For this exercise we take 13 crystals of space group R3m that contain tin and tabulate their mean nearest-neighbour distance and formation energy, values that were calculated with PBEsol using VASP.

| crystal | mean nearest-neighbour distance (Å) | formation energy (eV/atom) |
|---|---|---|
| Cd4SnTeS4 | 2.7540 | −0.449 |
| Zn4SnTe4Se | 2.6751 | −0.209 |
| Sn4TeS7 | 2.6014 | −0.369 |
| Sc2Ni2SnSe | 2.5277 | −0.839 |
| Ge11Sn3 | 2.5038 | 0.043 |
| Si9Sn7 | 2.4886 | 0.151 |
| Si3GeSn | 2.4120 | 0.101 |
| Ge2Sn3PbC2 | 2.3335 | 0.692 |
| Ge2SnC | 2.1597 | 0.474 |
| Li2Sn2C3 | 2.1596 | 0.867 |
| Si4Ge3SnC8 | 1.9144 | 0.159 |
| Si5SnC4 | 1.9106 | 0.820 |
| TiSi8SnC10 | 1.9012 | −0.061 |

There is a general tendency for the formation energy to be lower in crystals whose mean nearest-neighbour distance is larger, even if not every pair follows it. One exception is Ge2Sn3PbC2 compared with TiSi8SnC10. Its mean nearest-neighbour distance of 2.3335 Å exceeds the 1.9012 Å of TiSi8SnC10, while its formation energy of 0.692 eV/atom is higher than the −0.061 eV/atom of TiSi8SnC10.

A similar mean nearest-neighbour distance does not guarantee a similar formation energy. For Si5SnC4 and TiSi8SnC10 the mean nearest-neighbour distance is 1.9106 Å and 1.9012 Å, but the formation energy is 0.820 eV/atom and −0.061 eV/atom. The mean nearest-neighbour distance ranges from 1.9012 Å for TiSi8SnC10 up to 2.7540 Å for Cd4SnTeS4.